A table of minimum direct gaps for crystals of space group Cm

The table below collects the minimum direct gaps for 11 crystals of space group Cm, computed with optB88-vdW in SIESTA 5.4.2. Before any of these calculations, the crystal structures had been relaxed with PBE+D3(BJ), which is another method. Keep in mind that the mean atomic mass is not an output of the calculations, because the formula fixes it.

```
crystal     mean atomic mass (u)  minimum direct gap (eV)
WSeS                          98                      1.5
W4S3O5                        76                      1.3
MoSeS                         69                      1.3
WMo2S6                        63                      0.9
W3MoTe4Se4                   123                      0.8
SnSeS                         77                      0.7
Sn3Se4S2                      82                      0.7
In2SeS                        85                      0.5
Hf4Se5S3                     100                      0.4
BiSbTe2Se                    133                      0.2
Bi3SbTe5Se                   147                      0.2
```

A pair worth pointing out is W4S3O5 and SnSeS, whose mean atomic mass is nearly equal at 76 u and 77 u while their minimum direct gap clearly isn't, at 1.3 eV and 0.7 eV. Most of the time, the crystal with the higher mean atomic mass is the one with the smaller minimum direct gap.

Take WSeS and WMo2S6, though. The mean atomic mass of WSeS is higher, 98 u to 63 u, but its minimum direct gap, at 1.5 eV, is larger than the 0.9 eV of WMo2S6. Averaging the minimum direct gap over the 4 crystals that contain tungsten gives 1.1 eV. Over the others it gives 0.6 eV.